Below you will find defect formation energy and outward shift of the neighbours of 7 germanium vacancies. The numbers come from SevenNet-0+D3(BJ) calculations run in SevenNet 0.13.0.

| crystal | crystal structure | defect | defect formation energy (eV) | mean outward shift of neighbours (Å) |
|---|---|---|---|---|
| ZnGeAs2 | I-42d | Ge vacancy, cell of 31 atoms | 1.8 | -0.489 |
| Ge3N4 | P6_3/m | Ge vacancy, cell of 27 atoms | 8.3 | -0.077 |
| Si3Ge3N8 | Pm | Ge vacancy (site 2 of 3), cell of 27 atoms | 8.8 | -0.056 |
| Si2GeN4 | P2_1/m | Ge vacancy, cell of 27 atoms | 9.1 | 0.029 |
| TiGeO4 | I4_1/a | Ge vacancy, cell of 23 atoms | 10.5 | 0.316 |
| GeO2 | P4_2/mnm | Ge vacancy, cell of 23 atoms | 12.0 | 0.062 |
| SiGeO4 | P2_1/c | Ge vacancy, cell of 35 atoms | 12.0 | 0.068 |

If we split the table, the 3 crystals that contain oxygen come to 11.5 eV on average for defect formation energy, and the remaining ones to 7.0 eV. In most cases a higher defect formation energy goes along with a larger outward shift of the neighbours. The Ge vacancy in GeO2 goes against this: its defect formation energy is higher than that of the Ge vacancy in TiGeO4 (12.0 eV against 10.5 eV), yet its outward shift of the neighbours is smaller (0.062 Å against 0.316 Å).

Quick note on the defects: they are neutral, and the energies assume exchange of atoms with the pure elements.